Listed here are 8 point defects in crystals that contain sulfur together with their maximum shift of a host atom and defect formation energy, which were obtained from r2SCAN+D3(BJ)-ATM calculations in the unnamed plane-wave code.

\begin{tabular}{lrrrr}
\hline
crystal & crystal structure & defect & max. shift of a host atom (Å) & defect formation energy (eV) \\
\hline
Cd3Hg2Se2S3 & R3m & Hg-on-Se antisite (next to 4 Hg), cell of 40 atoms & 0.6 & 2.1 \\
PtSnSe2S2 & P3m1 & Sn-on-Se antisite (next to 3 Pt), cell of 24 atoms & 0.2 & 1.2 \\
NbSnS4 & P2/m & Sn interstitial, cell of 25 atoms & 0.5 & 0.0 \\
TaBiS4 & Cm & Bi vacancy, cell of 35 atoms & 0.9 & 1.7 \\
In5AgSe4S4 & P-42m & In vacancy (next to 4 S), cell of 27 atoms & 0.1 & 4.3 \\
Mo2SBr2 & Cmcm & S interstitial, cell of 31 atoms & 1.5 & 1.1 \\
Ga8Se5S3 & P3m1 & S vacancy (site 1 of 3), cell of 47 atoms & 0.2 & 3.7 \\
In4SeS5 & C2 & Se-on-S antisite (site 3 of 3), cell of 40 atoms & 0.1 & 0.4 \\
\hline
\end{tabular}

For these entries, knowing the defect formation energy does not allow the maximum shift of a host atom to be judged in any clear way.